The table below lists the maximum zone-centre phonon frequency without LO shift and mean nearest-neighbour distance of 11 crystals of four elements, as calculated with PET-OMat-S in UPET.

| crystal | structure | max. phonon at Γ, no LO shift (cm⁻¹) | mean nearest-neighbour distance (Å) |
|---|---|---|---|
| LaMgAlAu | F-43m | 211.6 | 3.11 |
| MnCoNi5Pt | Pmmm | 262.9 | 2.52 |
| La2Pt3Ru3B4 | P6/mmm | 617.7 | 2.33 |
| Zn2CdCuO4 | Amm2 | 545.2 | 1.99 |
| Al5Co2NiIr2 | P2/m | 402.9 | 2.51 |
| AlCoAgSb | Pmn2_1 | 321.5 | 2.52 |
| HfSiCN | R3m | 680.7 | 2.09 |
| HfTi3Si4Ge4 | C2 | 363.3 | 2.59 |
| GaCoCuAs | Pmn2_1 | 269.9 | 2.36 |
| HfSi2Ge2C | Imm2 | 715.9 | 2.19 |
| CsRbSn2Cl6 | P4/mmm | 224.1 | 3.03 |

When the crystals are compared in pairs, the one with the larger mean nearest-neighbour distance usually has the lower maximum zone-centre phonon frequency without LO shift. Compare HfTi3Si4Ge4 and GaCoCuAs: the mean nearest-neighbour distance is larger for HfTi3Si4Ge4 (2.59 Å against 2.36 Å), whereas the maximum zone-centre phonon frequency without LO shift of HfTi3Si4Ge4 is higher (363.3 cm⁻¹ against 269.9 cm⁻¹). This does not follow the tendency. The maximum zone-centre phonon frequencies without LO shift range from 211.6 cm⁻¹ for LaMgAlAu to 715.9 cm⁻¹ for HfSi2Ge2C.